## Crystals that contain carbon: volume per atom and minimum direct gap

For 10 crystals that contain carbon, the volume per atom and minimum direct gap were calculated with PBEsol using VASP. The results are collected in the following table.

| crystal | volume per atom (Å³) | minimum direct gap (eV) |
|---|---|---|
| Cs2PdC2 (P-3m1) | 28.4 | 1.69 |
| RbCSN (Pbcm) | 22.8 | 4.07 |
| VTlGeC (R3m) | 19.6 | 0.71 |
| Cd4CCl4 (I4/mmm) | 18.8 | 1.11 |
| Sn5PbC6 (P3m1) | 16.3 | 0.35 |
| NbTlC2 (P6_3mc) | 16.2 | 0.45 |
| ZnCN2 (I-42d) | 13.0 | 3.86 |
| Al2CO (I-42d) | 11.2 | 2.17 |
| CuAsC2O6 (R-3) | 10.2 | 0.96 |
| MgB2C2 (P-3m1) | 7.3 | 2.94 |

The largest volume per atom in the table belongs to Cs2PdC2, at 28.4 Å³. The smallest belongs to MgB2C2, at 7.3 Å³. The volume per atom and the minimum direct gap do not appear to be related in any clear way here.